For this exercise we computed the degrees of spin polarisation near the Fermi level of 12 crystals that contain silicon with TPSS, using VASP 6.6.1, and collected the results in the following table. Before these calculations, all structures were relaxed with a different method, PBE. The mean atomic mass is included for comparison. It follows from the formula rather than from any calculation.

```
crystal,mean atomic mass (u),degree of spin polarisation (%)
Zr2VRu3Si3 (Amm2),69.0,24.0
Co2RuSi (Heusler),61.8,40.6
VCo2Si (Heusler),49.2,92.8
Fe3Si (Pm-3n),48.9,13.6
CoNi2RuSi4 (Pm),48.7,33.1
V2SiN (P4/mmm),36.0,17.3
SmRuSi (P4/nmm),93.2,82.8
Mn2GaAg4Si (R-3m),79.9,16.0
Co5Si3Ge2 (P4/mmm),52.4,24.4
ZnFe6Si (P2/m),53.6,2.9
MnCo2Si (Heusler),50.2,100.0
CrCo2Si (Heusler),49.5,100.0
```

For this set of crystals, the degree of spin polarisation near the Fermi level neither rises nor falls in any recognisable way with the mean atomic mass. Although the mean atomic mass of VCo2Si (49.2 u) is close to that of Fe3Si (48.9 u), the degree of spin polarisation near the Fermi level is 92.8 % for VCo2Si and 13.6 % for Fe3Si.